Data set on crystals of space group C2/m, with effective electron masses

This entry records effective electron masses of 14 crystals of space group C2/m. The values were calculated with r2SCAN+D3(BJ), using VASP 6.6.1. The mean atomic mass was not calculated but followed from the formula.

```
crystal      mean atomic mass (u)  electron mass (mₑ)
ZnPS3                        38.5                0.33
AlSe                         53.0                0.44
Sn2O3                        57.1                0.36
HfSn3Se2S6                   73.7                0.52
BiSbTe3                     142.7                0.12
Bi6Te7Se2                   153.7                0.14
Zr4HfPtS12                   62.4                0.74
BiBr                        144.4                0.22
GeSn2Se6                     87.1                0.33
Sb6Te7Se2                   118.8                0.13
TiGeTe6                     110.8                0.24
Cd3Bi2S2Cl8                  73.5                0.81
MgCdH4O4                     20.5                0.38
Bi4Sb2Te9                   148.5                0.12
```

A mean effective electron mass of 0.60 mₑ was found for the 4 crystals that contain sulfur, and of 0.25 mₑ for the others. In most pairs of crystals, the one with the larger effective electron mass had the lower mean atomic mass. Against this tendency, HfSn3Se2S6 had a larger effective electron mass than ZnPS3 (0.52 mₑ and 0.33 mₑ) but a higher mean atomic mass (73.7 u and 38.5 u).

It remains open from these calculations whether all the crystals can be made. Several are only hypothetical.